Results for crystals that contain niobium: densities of states near the Fermi level

This section reports densities of states near the Fermi level of 9 crystals that contain niobium, computed with PBEsol in ABINIT 10.8.3. The mean atomic mass requires no calculation beyond the formula of each crystal.

```
crystal        structure  mean atomic mass (u)  DOS within 0.2 eV of the Fermi level (states/eV per atom)
Ti3NbN4             Cmmm                  36.6                                                       0.42
Sr2ZrNbO6         P4/mmm                  45.5                                                       0.21
Sr2NbRuO6         P4/mmm                  46.5                                                       0.27
Nb2AlC          P6_3/mmc                  56.2                                                       0.39
Ti2Ta2NbC5           R3m                  61.1                                                       0.31
Ta2Nb2CrN5         P-6m2                  67.0                                                       0.29
NbRuSi      half-Heusler                  74.0                                                       1.18
Ta2NbC3             Immm                  81.8                                                       0.31
NbAs             WC type                  83.9                                                       0.20
```

The highest density of states near the Fermi level in the table belongs to NbRuSi (1.18 states/eV per atom), the lowest to NbAs (0.20 states/eV per atom). No clear dependence of the mean atomic mass on the density of states near the Fermi level can be read from the table.